Using MACE-MPA-0 in MACE, we calculate the bulk modulus, minimum optical phonon frequency and volume per atom for each of 17 crystals that contain silicon. The table shows the values.

```
crystal	bulk modulus (GPa)	min. optical phonon at Γ (cm⁻¹)	volume per atom (Å³)
SiSnC2 (P-4m2)	151.5	199	13.3
CoSi (P2_13)	253.9	176	10.7
RbLaSi2O6 (P4/mmm)	198.3	140	10.5
NbMoSiC (P3m1)	212.0	119	13.0
Ni3IrSi3Ge (Pm)	162.4	101	13.1
Ti4SiGe3 (Cm)	106.2	99	17.2
ZrSi2O6 (C2/c)	88.7	99	13.3
Si9Ge (I-4m2)	84.3	97	20.7
HfTaSiC (R3m)	153.8	96	14.7
In2Si3O9 (P6_3/mcm)	132.5	89	12.8
CoPtSi4 (I4_1/amd)	156.4	87	14.6
MgScPtSi (P6_3mc)	123.3	78	17.5
Pt3IrSi4 (I4mm)	195.8	67	14.3
Si5Ge2C3 (R3m)	102.9	57	14.8
TiPdSi2 (Pmc2_1)	73.0	48	14.6
SiGeSn2 (C2/m)	53.8	37	27.7
Pd4SiGe (C2/m)	139.7	18	15.2
```

Sorting the rows by volume per atom shows that the bulk modulus mostly drops along the way, so a larger volume per atom tends to mean a lower bulk modulus. The tendency does not hold for MgScPtSi and TiPdSi2. Although MgScPtSi has the larger volume per atom of the two, 17.5 Å³ against 14.6 Å³, its bulk modulus of 123.3 GPa is higher than the 73.0 GPa of TiPdSi2.

The comparison of Pt3IrSi4 with In2Si3O9 gives a further exception. Although Pt3IrSi4 has the larger volume per atom, with 14.3 Å³ against 12.8 Å³, its bulk modulus (195.8 GPa) is higher than the value for In2Si3O9 (132.5 GPa). SiGeSn2 gives the lowest bulk modulus we find in this table, 53.8 GPa, while CoSi gives the highest bulk modulus, 253.9 GPa. A close match in volume per atom (14.7 Å³ for HfTaSiC, 14.6 Å³ for TiPdSi2) does not carry over to the bulk modulus, which is 153.8 GPa for HfTaSiC and 73.0 GPa for TiPdSi2. The mean bulk modulus comes to 108.2 GPa for the 6 crystals that contain germanium and to 158.1 GPa for the others.